## Carbon vacancies in crystals that contain carbon: gap between filled and empty levels and defect formation energy

This table contains the gap between filled and empty levels and defect formation energy of 7 carbon vacancies in crystals that contain carbon. All values were obtained from calculations with r2SCAN in GPAW 26.7.0.

```
crystal,crystal structure,defect,gap between filled and empty levels (eV),defect formation energy (eV)
Si7Ge2C3,Cm,"C vacancy (site 2 of 3), cell of 35 atoms",0.000,0.7
TiSi4C5,Cm,"C vacancy (site 4 of 5), cell of 29 atoms",0.049,3.1
Si2C3,I-4m2,"C vacancy (site 4 of 4), cell of 49 atoms",1.111,3.9
SiC,P6_3mc,"C vacancy (site 1 of 3), cell of 47 atoms",0.296,4.1
Cs2PtC2,P-3m1,"C vacancy, cell of 29 atoms",0.879,4.1
Si2PbC3,P3m1,"C vacancy (site 4 of 6), cell of 35 atoms",0.000,4.2
C,diamond,"C vacancy, cell of 53 atoms",0.000,6.4
```

No clear connection between the gap between filled and empty levels and the defect formation energy can be discerned in these data.